Crystals that contain magnesium: computed birefringence, minimum optical phonon frequency and effective electron mass

Using the unnamed code at the r2SCAN+D3(BJ) level, we obtain the birefringence, minimum optical phonon frequency and effective electron mass of 6 crystals that contain magnesium, listed in the table. The formula fixes the mean atomic mass, so this column is not a calculated result.

```
crystal	birefringence, extraordinary less ordinary index	mean atomic mass (u)	min. optical phonon at Γ (cm⁻¹)	electron mass (mₑ)
MgTiO3 (R3c)	-0.11	24.0	254	1.9
Mg2SiGeN4 (I-4)	0.07	25.7	278	0.6
MgCu2SiS4 (I-42m)	0.09	38.5	88	0.3
La2MgSiO6 (R-3)	-0.02	42.6	42	0.8
MgHfO3 (R-3)	-0.14	50.2	133	2.1
La2MgHfO6 (R-3)	-0.09	57.7	-43	2.5
```

The birefringence and the effective electron mass tend to run in opposite directions: where the birefringence is higher, the effective electron mass is usually smaller. La2MgHfO6 departs from this tendency. Its birefringence is higher than that of MgTiO3 (-0.09 against -0.11), but its effective electron mass is larger (2.5 mₑ against 1.9 mₑ). The largest value of the birefringence belongs to MgCu2SiS4 (0.09) and the smallest to MgHfO3 (-0.14).

A negative value in the frequency column marks an imaginary mode. Where such a mode appears, the structure does not remain stable in this form.